A table of formation energy, effective hole mass and volume per atom for crystals that contain phosphorus

We calculated the formation energy, effective hole mass and volume per atom of 11 crystals that contain phosphorus with PBEsol in VASP 6.6.1, and the results are listed below.

```
crystal	structure	formation energy (eV/atom)	hole mass (mₑ)	volume per atom (Å³)
Ba4BiPSe	I4mm	-1.0194	0.5	41.866
CdSnP2	I-42d	-0.0855	0.1	25.106
Al4In2SbAs3P2	Cm	-0.3097	0.2	24.644
Al8Sb3AsP4	R3m	-0.3089	0.2	23.865
Ga3SbP2	Imm2	-0.2692	0.1	22.593
Na3PSe2S2	P2_1	-0.8192	0.8	22.305
Al4AsP3	P-43m	-0.5347	0.3	21.049
CaMgSi2P4	I-4	-0.5096	0.5	20.537
MoPO5	P4/n	-2.1237	4.9	11.586
AlB4P4N	R3m	-0.5862	0.4	11.522
B2PN	Pmc2_1	-0.4599	0.3	8.577
```

On the whole, crystals with a larger effective hole mass have a lower formation energy, though not every pair follows this. Not all crystals follow this pattern. The effective hole mass is larger for CaMgSi2P4 (0.5 mₑ) than for AlB4P4N (0.4 mₑ), whereas the formation energy of CaMgSi2P4 (-0.5096 eV/atom) is higher than that of AlB4P4N (-0.5862 eV/atom). The formation energy ranges from -2.1237 eV/atom for MoPO5 up to -0.0855 eV/atom for CdSnP2.